# The volume per atom, net spin moment per atom and formation energy of crystals of space group C2/m

We look at 10 crystals of space group C2/m in this table. The columns hold the volume per atom, net spin moment per atom and formation energy. Every value was calculated with VASP using PBE+U.

| crystal | volume per atom (Å³) | net moment per atom (μB) | formation energy (eV/atom) |
|---|---|---|---|
| Ba2Ni3F10 | 13.79 | 0.000 | -3.10 |
| Hf2MnAu2F14 | 15.73 | 0.263 | -3.03 |
| K2V8O17 | 13.35 | 0.296 | -2.45 |
| MnNiW2O8 | 14.46 | 0.583 | -1.98 |
| Cs2Cr6O13 | 13.30 | 0.571 | -1.97 |
| Na2CoS2O6 | 12.42 | 0.000 | -1.81 |
| Mn5Co2SbO12 | 10.44 | 1.200 | -1.72 |
| MnCr3Ag4O8 | 12.70 | 0.812 | -1.62 |
| VCo2Ag3O6 | 11.73 | 0.000 | -1.27 |
| Gd2Fe17C | 13.18 | 1.173 | -0.03 |

For Hf2MnAu2F14 the volume per atom is 15.73 Å³. No crystal in the table goes above that. For Mn5Co2SbO12 it is 10.44 Å³, and none goes below. A rough rule holds in this set. A larger volume per atom tends to come with a lower formation energy. Treat it as a tendency only.

The trend does not hold for every pair. Compare Gd2Fe17C with Mn5Co2SbO12. The volume per atom of Gd2Fe17C is 13.18 Å³, that of Mn5Co2SbO12 is 10.44 Å³. But the formation energy of Gd2Fe17C is higher, at -0.03 eV/atom against -1.72 eV/atom. In this table, 3 crystals contain cobalt. Their mean volume per atom is 11.53 Å³. The remaining crystals average 13.79 Å³. The volume per atom of Cs2Cr6O13 is 13.30 Å³. That of Gd2Fe17C is 13.18 Å³, almost the same. The formation energy values are -1.97 eV/atom and -0.03 eV/atom. These differ clearly.